Using UPET, the density, longitudinal speed of sound and maximum zone-centre phonon frequency without LO shift of 10 crystals that contain antimony were calculated with PET-MAD-S 1.6. The results are tabulated below.

```
crystal,structure,density (g/cm³),longitudinal speed of sound (km/s),"max. phonon at Γ, no LO shift (cm⁻¹)"
Al8GaInSb10,Cm,4.481,4.337,325
AlGa2Sb2P,P3m1,4.666,4.604,349
Ag2AuSb,P-3m1,11.095,2.957,148
K2BiSbTe4,C2/m,5.202,2.894,137
GaIn3Sb4,Cm,5.597,3.625,200
In4Sb2AsP,P3m1,5.439,3.889,302
CaZn2SbP,Pmmm,4.736,4.414,314
AlGaInSb3,I4mm,5.929,3.858,267
ScGaSb2,R-3m,5.970,4.031,205
Ga7Sb3P4,Cm,4.914,4.871,358
```

Crystals with a higher longitudinal speed of sound mostly have a higher maximum zone-centre phonon frequency without LO shift as well. An exception is seen for CaZn2SbP and Al8GaInSb10: CaZn2SbP has the higher longitudinal speed of sound of the two (4.414 km/s against 4.337 km/s), yet its maximum zone-centre phonon frequency without LO shift is lower (314 cm⁻¹ against 325 cm⁻¹). The mean longitudinal speed of sound is 4.444 km/s for the 4 crystals that contain phosphorus and 3.617 km/s for all others.